Films that contain selenium: work function and density of states near the Fermi level

The work function and density of states near the Fermi level of 13 films that contain selenium were computed at the PBEsol level with GPAW. The table below collects the results.

```
crystal	crystal structure	film	work function (eV)	DOS within 0.2 eV of the Fermi level (states/eV per atom)
Cu2TeSe(110)	–	8 Å, Te at the surface	5.04	1.048
Cu2SeO(110)	–	8 Å, O at the surface	5.59	0.945
Co3Se4(001)	C2/m	15.8 Å	5.06	0.825
Zr2SeC(11-20)	R-3m	3.5 Å	3.36	0.823
CrFeTeSe(11-20)	P3m1	7.7 Å	4.53	0.802
CoPtSeO(11-20)	R3m	7.7 Å	4.94	0.714
Nb5Se2S2(001)	C2/m	6.9 Å	3.61	0.689
Ni3TeSe2(11-20)	–	10 Å, Te at the surface	4.59	0.527
ScSe(001)	rock salt	5.4 Å	3.47	0.520
Te6Se(10-11)	–	15 Å, Se at the surface	5.61	0.469
AuSe(010)	–	8 Å, Au at the surface	5.00	0.283
ZrHfSe4(11-20)	R-3m	9.9 Å	4.95	0.166
Pb5Se2O8(010)	–	15 Å, Se at the surface	5.02	0.142
```

The work function showed no clear dependence on density of states near the Fermi level across the table.